### Calculated minimum optical phonon frequency, band gap, volume per atom and maximum zone-centre phonon frequency without LO shift for crystals of space group Pmn2_1

The table below lists the minimum optical phonon frequency, band gap, volume per atom and maximum zone-centre phonon frequency without LO shift of 8 crystals of space group Pmn2_1, all calculated with LDA in VASP 6.6.1.

| crystal | min. optical phonon at Γ (cm⁻¹) | band gap (eV) | volume per atom (Å³) | max. phonon at Γ, no LO shift (cm⁻¹) |
|---|---|---|---|---|
| InPt2As | 55.91 | 0.0 | 17.454 | 245.7 |
| Al2SbAs | 58.24 | 0.7 | 25.466 | 363.9 |
| PdPtSi2 | 63.59 | 0.0 | 14.552 | 408.2 |
| Ga2AsP | 74.41 | 1.1 | 20.805 | 372.6 |
| Al2AsP | 87.78 | 1.2 | 21.283 | 431.3 |
| Al2AsN | 91.66 | 0.0 | 14.973 | 660.0 |
| IrSbS | 94.60 | 0.5 | 18.789 | 367.4 |
| ScVSi2 | 167.08 | 0.0 | 14.710 | 451.3 |

Band gap and volume per atom broadly go together here: a larger band gap usually comes with a larger volume per atom. Compare Ga2AsP and Al2SbAs. Although Ga2AsP has the larger band gap (1.1 eV, with 0.7 eV for Al2SbAs), its volume per atom is smaller, at 20.805 Å³ against 25.466 Å³.